**Crystals that contain nitrogen: densities of states near the Fermi level**

Quantum ESPRESSO 7.5 calculations with LDA provided the densities of states near the Fermi level of the 14 crystals that contain nitrogen in the table. These calculations used structures relaxed in advance with r2SCAN. The column of mean atomic mass depends only on the formula of each crystal, not on the calculations.

| crystal | structure | mean atomic mass (u) | DOS within 0.2 eV of the Fermi level (states/eV per atom) |
|---|---|---|---|
| Zr3WN4 | Pm-3m | 64.19 | 0.48 |
| V3CN2 | Immm | 32.14 | 0.72 |
| ZnReN2 | P6_3/mmc | 69.90 | 0.26 |
| TaNb2N3 | Cm | 68.13 | 0.09 |
| ZrTaCN | R-3m | 74.55 | 0.30 |
| ZrHfRuN3 | P3m1 | 68.80 | 0.36 |
| TiMoN2 | P-6m2 | 42.96 | 0.52 |
| ZrTi3N4 | I4/mmm | 36.36 | 0.42 |
| Hf3CN2 | Immm | 95.92 | 0.26 |
| BeReN2 | P6_3/mmc | 55.81 | 0.52 |
| MoN | P6_3/mmc | 54.98 | 0.39 |
| Zr3CN | R-3 | 59.94 | 0.74 |
| ZrHfTiN3 | P3m1 | 59.93 | 0.35 |
| HfMoN2 | P-6m2 | 75.61 | 0.37 |

- Crystals with a higher mean atomic mass generally have a lower density of states near the Fermi level.
- Although Zr3CN has a higher mean atomic mass than ZrTi3N4 (59.94 u and 36.36 u), its density of states near the Fermi level of 0.74 states/eV per atom is higher than the 0.42 states/eV per atom of ZrTi3N4.
- The density of states near the Fermi level ranges from 0.09 states/eV per atom for TaNb2N3 to 0.74 states/eV per atom for Zr3CN.